Single layers that contain fluorine: calculated band gap and mean nearest-neighbour distance

We calculate the band gap and mean nearest-neighbour distance of 7 single layers that contain fluorine with LDA in CP2K 2026.2, and the table below gives the results.

| crystal | band gap (eV) | mean nearest-neighbour distance (Å) |
|---|---|---|
| SnF4 | 4.1 | 1.928 |
| AgF2 | 0.0 | 2.070 |
| BiSbN2F2 | 1.7 | 2.079 |
| CdF2 | 3.7 | 2.235 |
| MoAsF | 1.3 | 2.279 |
| ZrPbS2F2 | 1.9 | 2.382 |
| CaSnI2F2 | 2.2 | 2.660 |

AgF2 gives the smallest band gap we find in this table, 0.0 eV, while SnF4 gives the largest band gap, 4.1 eV. We find no clear link between mean nearest-neighbour distance and band gap here. A close match in mean nearest-neighbour distance (2.070 Å for AgF2, 2.079 Å for BiSbN2F2) does not carry over to the band gap, which is 0.0 eV for AgF2 and 1.7 eV for BiSbN2F2.